This entry records the minimum direct gap, ionisation energy and electron affinity of 9 films that contain sulfur. The values came from r2SCAN+D3(BJ) calculations run in VASP 6.6.1. Structures used here came from an earlier relaxation with r2SCAN.

```
crystal            crystal structure    film  minimum direct gap (eV)  ionisation energy (eV)  electron affinity (eV)
SnSeS(110)                      Imma  10.6 Å                    0.853                    6.05                     5.2
Hg2TeS(11-20)                    R3m   8.8 Å                    0.995                    5.39                     4.4
CdHgS2(100)                   Pca2_1  10.8 Å                    1.450                    6.02                     4.6
ZnHgSeS(11-20)                   R3m   8.1 Å                    1.549                    5.91                     4.4
Cd3Se2S(100)                   I-4m2   8.6 Å                    1.831                    6.04                     4.2
Zn3TeSeS(100)                   Imm2   8.1 Å                    2.014                    5.54                     3.5
Mg3HgSe2S2(11-20)               P3m1   4.1 Å                    2.964                    6.31                     3.3
MgS(10-10)                    P6_3mc   6.9 Å                    3.484                    6.92                     3.5
CaSO4(001)                      Cmcm  10.5 Å                    6.931                    7.46                     1.1
```

The largest minimum direct gap in the table was found for CaSO4(001), at 6.931 eV. The smallest minimum direct gap was that of SnSeS(110), at 0.853 eV. A larger electron affinity tended to go with a smaller minimum direct gap in this table. One case ran the other way: CdHgS2(100), with the larger electron affinity (4.6 eV against 4.4 eV for Hg2TeS(11-20)), had a minimum direct gap of 1.450 eV, larger than the 0.995 eV of Hg2TeS(11-20).